## Formation energy and net spin moment per atom of crystals that contain silver

For 11 crystals that contain silver I computed the formation energy and net spin moment per atom with PBEsol in VASP, and the results are collected in the table below. The mean atomic mass does not depend on the calculations at all, as it is fixed by the formula.

```
crystal	mean atomic mass (u)	formation energy (eV/atom)	net moment per atom (μB)
CoAg2Sn (Pm)	98.35	0.1587	0.34
MnAgF4 (P-43m)	39.80	-1.6374	0.00
Ni3Ag (Cmmm)	70.99	0.2346	0.36
Co2Ag (I4/mcm)	75.25	0.7932	1.15
TiAl5AgMo (P4/mmm)	48.32	-0.2406	0.08
Fe3Ag3Se4 (Cm)	80.70	0.0799	0.99
SmAgO3 (cubic perovskite)	61.25	-1.3654	1.06
CeAgSn (P6_3mc)	122.23	-0.4832	0.33
Li3Ni3AgO8 (R-3m)	28.85	-1.0100	0.18
MnAlCdAgO4 (I-4)	45.77	-1.5279	0.62
AlCoAg (P3m1)	64.59	0.0556	0.30
```

Of all the entries, Co2Ag shows the highest formation energy (0.7932 eV/atom) and MnAgF4 the lowest (-1.6374 eV/atom). There is a general tendency for the formation energy to be higher where the mean atomic mass is higher, with some exceptions. The trend breaks for CeAgSn relative to Ni3Ag, where a higher mean atomic mass (122.23 u rather than 70.99 u) comes with a formation energy that is lower, namely -0.4832 eV/atom rather than 0.2346 eV/atom. A further case that does not fit is CoAg2Sn compared with Co2Ag: even with the higher mean atomic mass of the two, 98.35 u against 75.25 u, CoAg2Sn shows a lower formation energy of 0.1587 eV/atom, while Co2Ag sits at 0.7932 eV/atom. Splitting the table, the 3 crystals that contain oxygen come to a mean formation energy of -1.3011 eV/atom, and the others to -0.1299 eV/atom.